### Worked example: mean nearest-neighbour distance, minimum optical phonon frequency and formation energy of crystals of space group P3m1

Here the mean nearest-neighbour distance, minimum optical phonon frequency and formation energy of 9 crystals of space group P3m1 are shown. Each value was calculated in MACE 0.3.16, with MACE-MPA-0 as the method.

\begin{tabular}{lrrr}
\hline
crystal & mean nearest-neighbour distance (Å) & min. optical phonon at Γ (cm⁻¹) & formation energy (eV/atom) \\
\hline
NiCuPt & 2.5481 & 81 & -0.029 \\
ZnSnN2 & 2.0714 & 79 & 0.088 \\
InCoNi2Sb & 2.4942 & 70 & -0.034 \\
CaBeSeS & 2.3711 & 69 & -1.060 \\
Fe2Co3Ni & 2.4916 & 60 & 0.058 \\
AlInBiP & 2.5871 & 49 & -0.054 \\
LaAlAsP & 2.5526 & 33 & -0.561 \\
CaGeCO & 2.0445 & -53 & -0.275 \\
CaLiLaHf3O9 & 2.0826 & -180 & -3.399 \\
\hline
\end{tabular}

In general, the minimum optical phonon frequency tends to be higher where the formation energy is higher. This is a tendency, not a strict rule. Not all crystals follow the trend, as Fe2Co3Ni and InCoNi2Sb show. The formation energy is higher for Fe2Co3Ni (0.058 eV/atom versus −0.034 eV/atom), but the minimum optical phonon frequency of Fe2Co3Ni, 60 cm⁻¹, is lower than that of InCoNi2Sb, 70 cm⁻¹. A second case of this kind is given by AlInBiP and CaBeSeS. The formation energy is −0.054 eV/atom for AlInBiP and −1.060 eV/atom for CaBeSeS, so it is higher for AlInBiP. The minimum optical phonon frequency, however, is 49 cm⁻¹ for AlInBiP and 69 cm⁻¹ for CaBeSeS, which means that it is lower for AlInBiP. When the mean minimum optical phonon frequency is taken separately, −55 cm⁻¹ is obtained for the 3 crystals that contain calcium and 62 cm⁻¹ for the others. When the phonon frequencies are read from this table, any negative value is to be understood as an imaginary frequency. A structure with an imaginary frequency is not stable in this form.